Mean nearest-neighbour distance and formation energy of crystals that contain magnesium, calculated values

I computed the mean nearest-neighbour distance and formation energy for 13 crystals that contain magnesium with PBE, using VASP 6.6.1, and collect the results in the following table. The column of mean atomic mass needs no calculation, since the formula determines it.

```
crystal	structure	mean nearest-neighbour distance (Å)	mean atomic mass (u)	formation energy (eV/atom)
Mg2TiSnO6	P4/mmm	2.081	31.12	-1.9842
Mg4As2S	P-6m2	2.519	39.87	-0.5592
Mg5MnTe4Se2	Cm	2.649	70.40	-0.8645
MgCd5S6	Cm	2.525	64.89	-0.7648
MgZn	Pmmn	2.850	44.84	-0.0121
MgHfZn4	F-43m	2.735	77.39	-0.0690
SrMg2FeH8	P-3m1	1.776	16.68	-0.3787
Mg2Sn3O5	R3m	2.118	48.47	-1.5692
Mg3TeO2	P-3m1	2.356	38.75	-1.6277
YMgTl	P-62m	3.034	105.86	-0.3534
Mg4HfGeO8	P3m1	1.917	34.02	-2.5685
Mg6Te5Se	P31m	2.727	71.90	-0.9352
MgZrCu2O4	P-6m2	2.074	38.33	-1.7101
```

In this table MgZn has the highest formation energy, −0.0121 eV/atom, and Mg4HfGeO8 the lowest, −2.5685 eV/atom. In most cases, the crystal with the higher formation energy also has the larger mean nearest-neighbour distance. Not every pair follows this. For SrMg2FeH8 the formation energy is −0.3787 eV/atom and for Mg3TeO2 it is −1.6277 eV/atom, so SrMg2FeH8 has the higher formation energy, yet the mean nearest-neighbour distance of SrMg2FeH8, 1.776 Å, is smaller than that of Mg3TeO2, 2.356 Å.